Results for crystals that contain iron: maximum atomic spin moment, formation energy and band gap on the k-point mesh

The following table contains calculated values of the maximum atomic spin moment, formation energy and band gap on the k-point mesh for 12 crystals that contain iron. The calculations were performed in VASP with PBE+U. Gaps under 0.1 eV are given as zero.

| crystal | structure | max. spin moment of an atom (μB) | formation energy (eV/atom) | gap on the k-point mesh (eV) |
|---|---|---|---|---|
| Ba3Fe2Ge4O14 | C2 | 4.3 | -2.43 | 2.25 |
| K5Mn2FeO6 | I-42d | 4.4 | -1.65 | 1.02 |
| Mn5FeO8 | Cm | 4.6 | -1.97 | 0.78 |
| FeAgPO4 | P2_1/c | 3.7 | -1.96 | 1.85 |
| Ba5Fe2SbO10 | I4/mmm | 4.1 | -2.43 | 0.00 |
| LiZrFeO4 | Imma | 4.3 | -2.73 | 2.29 |
| Sr2Ti4Fe2O13 | C2/m | 4.3 | -3.08 | 2.48 |
| MnFePtO4 | Imma | 4.5 | -1.47 | 0.82 |
| Cs3FeO3 | P2_1/c | 4.1 | -1.58 | 2.20 |
| Fe2Pb3O8 | C2 | 4.1 | -1.33 | 0.00 |
| Mg3FeSi2O8 | Pmc2_1 | 3.8 | -3.00 | 3.36 |
| Gd3Fe11B4 | P6/mmm | 7.1 | -0.24 | 0.00 |

The formation energy tends to decrease as the band gap on the k-point mesh increases. Crystals whose band gap on the k-point mesh is larger mostly show a lower formation energy. The tendency is not followed by Cs3FeO3 and Ba5Fe2SbO10. Here Cs3FeO3 has the larger band gap on the k-point mesh, 2.20 eV compared with 0.00 eV, while its formation energy of -1.58 eV/atom is higher than the value of -2.43 eV/atom for Ba5Fe2SbO10.